Table of density, maximum atomic spin moment, volume per atom and formation energy for crystals of space group P-3m1

Using Quantum ESPRESSO and PBE, we calculated the density, maximum atomic spin moment, volume per atom and formation energy of 10 crystals of space group P-3m1, and the table that follows lists them for each crystal.

| crystal | density (g/cm³) | max. spin moment of an atom (μB) | volume per atom (Å³) | formation energy (eV/atom) |
|---|---|---|---|---|
| MnCdSe2 | 6.115 | 4.33 | 22.1 | −0.408 |
| Al2FeCo3 | 6.859 | 2.76 | 11.6 | −0.397 |
| Al3Co | 4.048 | 0.60 | 14.3 | −0.127 |
| MnPtS2 | 8.179 | 3.44 | 15.9 | −0.219 |
| CoAg | 9.562 | 1.83 | 14.5 | 0.262 |
| Cs2MgTiBr6 | 3.921 | 1.53 | 34.6 | −1.610 |
| AlCoRh2 | 9.003 | 1.97 | 13.5 | −0.303 |
| MgMn2F6 | 3.999 | 4.32 | 11.4 | −2.655 |
| Al6Co3AgRu2 | 6.861 | 0.56 | 13.1 | −0.464 |
| Co3B | 8.107 | 1.76 | 9.6 | 0.065 |

The formation energy is highest for CoAg, at 0.262 eV/atom, and lowest for MgMn2F6, at −2.655 eV/atom. If you plot the formation energy against the density, most points follow a rising trend, so a higher density usually means a higher formation energy. Not every pair follows the trend. Compare Al6Co3AgRu2 and Al3Co: the density is 6.861 g/cm³ for Al6Co3AgRu2 and 4.048 g/cm³ for Al3Co, while the formation energy is −0.464 eV/atom and −0.127 eV/atom, so here the formation energy is lower for the crystal whose density is higher. Although the density of Al3Co (4.048 g/cm³) is close to that of MgMn2F6 (3.999 g/cm³), the formation energy is −0.127 eV/atom for Al3Co and −2.655 eV/atom for MgMn2F6. If we split the table into the 6 crystals that contain cobalt and the remaining ones, the mean formation energy is −0.161 eV/atom for the first group and −1.223 eV/atom for the second.